# Values of density and volume per atom in a set of crystals of space group Fmmm

The table lists the density and volume per atom of 13 crystals of space group Fmmm, calculated with PBEsol in VASP.

| crystal | density (g/cm³) | volume per atom (Å³) |
|---|---|---|
| Ta | 16.2 | 18.50 |
| Hf | 12.7 | 23.38 |
| Tl | 11.5 | 29.39 |
| Bi | 11.5 | 30.07 |
| Pd | 11.2 | 15.79 |
| Nb | 8.4 | 18.30 |
| Zn | 7.5 | 14.47 |
| In | 7.5 | 25.55 |
| Zr | 6.7 | 22.59 |
| Y | 4.6 | 31.81 |
| Si | 3.3 | 14.24 |
| HBr | 2.9 | 23.44 |
| Na | 1.1 | 36.26 |

The density is highest for Ta, at 16.2 g/cm³, and lowest for Na, at 1.1 g/cm³. No clear trend connects volume per atom with density in this set. Density follows from two quantities: the mean atomic mass and the volume per atom. Their ratio, in u per Å³, becomes g/cm³ when multiplied by 1.6605. The volume per atom of Hf (23.38 Å³) is close to that of HBr (23.44 Å³), yet their density values differ clearly (12.7 g/cm³ and 2.9 g/cm³).